The following table covers 16 crystals of three elements and gives their density and mean nearest-neighbour distance as calculated with PBE in SIESTA. The calculations do not produce the mean atomic mass. The formula determines it.

```
crystal	structure	density (g/cm³)	mean nearest-neighbour distance (Å)	mean atomic mass (u)
Ca2AsCl	P3m1	2.632	2.83	48
ZrSnS4	Cmmm	3.877	2.55	56
MgGeO3	Cm	4.182	1.87	29
Zr3SiC4	P-43m	4.827	2.06	44
TiSiGe	C2/c	5.382	2.60	50
Zr2Ti3N5	I4/mmm	6.088	2.15	40
Al2GaBi3	P3m1	6.131	2.80	125
Ba2RuO4	I4/mmm	6.655	2.24	63
InAg7O4	C2/m	6.655	2.12	78
InTlTe2	I4/mcm	6.941	3.07	144
TaAlO4	I4_1md	7.101	1.93	45
TiPtSi2	Pmn2_1	7.941	2.54	75
VIr3O6	R3	10.931	2.04	72
Nb2WMo2	I4/mmm	11.129	2.77	112
CdRh2Pb3	Fmm2	11.727	2.89	157
ZrTa2N3	P-6m2	11.956	2.25	83
```

- A higher mean atomic mass usually goes with a larger mean nearest-neighbour distance in this set.
- Compare InAg7O4 and Ca2AsCl. The mean atomic mass of InAg7O4 is higher, 78 u against 48 u, yet its mean nearest-neighbour distance of 2.12 Å is smaller than the 2.83 Å of Ca2AsCl.
- The mean nearest-neighbour distance ranges from 1.87 Å for MgGeO3 up to 3.07 Å for InTlTe2.